## Calculated work function and density of states near the Fermi level for films that contain titanium

This table covers 6 films that contain titanium. The columns give work function and density of states near the Fermi level, calculated with BLYP using SIESTA 5.4.2. Before these calculations, the structures had been relaxed with PBE.

```
crystal,crystal structure,film,work function (eV),DOS within 0.2 eV of the Fermi level (states/eV per atom)
TiSi2(001),Cmcm,8.9 Å,3.97,0.4
TiVSi4(010),Amm2,7.0 Å,3.92,0.5
TiNiSiGe(100),Pmn2_1,5.8 Å,3.92,0.8
YTiSi(100),P4/nmm,4.0 Å,1.99,0.9
HfTiN(100),Pmn2_1,4.7 Å,2.65,1.0
TiCu(11-20),WC type,8.1 Å,2.47,1.2
```

Sorting by the work function roughly sorts the crystals by the density of states near the Fermi level in reverse. HfTiN(100) and YTiSi(100) go against the tendency. The work function is larger for HfTiN(100), at 2.65 eV against 1.99 eV. Its density of states near the Fermi level is still higher, at 1.0 states/eV per atom against 0.9 states/eV per atom. For the density of states near the Fermi level, TiSi2(001) marks the low end of the table and TiCu(11-20) the high end.